Calculated with PBE in GPAW, the work function, mean nearest-neighbour distance and density of states near the Fermi level of 6 films that contain sulfur are collected in the table below.

```
crystal	crystal structure	film	work function (eV)	mean nearest-neighbour distance (Å)	DOS within 0.2 eV of the Fermi level (states/eV per atom)
Mn2HgS3(100)	Imm2	6.1 Å	4.72	2.39	0.2
CrS2(110)	I-42d	7.2 Å	5.67	2.21	0.3
Pt2TeSe2S(010)	Cm	7.6 Å	5.00	2.45	0.5
TaS(11-20)	WC type	9.8 Å	4.00	2.50	0.7
ZnCuSeS(11-20)	P3m1	5.7 Å	5.63	2.29	0.8
VS(100)	Pnma	8.8 Å	4.98	2.32	0.8
```

- Of all entries, TaS(11-20) reaches the largest mean nearest-neighbour distance (2.50 Å) and CrS2(110) the smallest (2.21 Å).
- Crystals with a larger mean nearest-neighbour distance mostly have a smaller work function.
- Pt2TeSe2S(010) and Mn2HgS3(100) run against this tendency: Pt2TeSe2S(010) has the larger mean nearest-neighbour distance (2.45 Å against 2.39 Å), yet its work function is larger, 5.00 eV against 4.72 eV.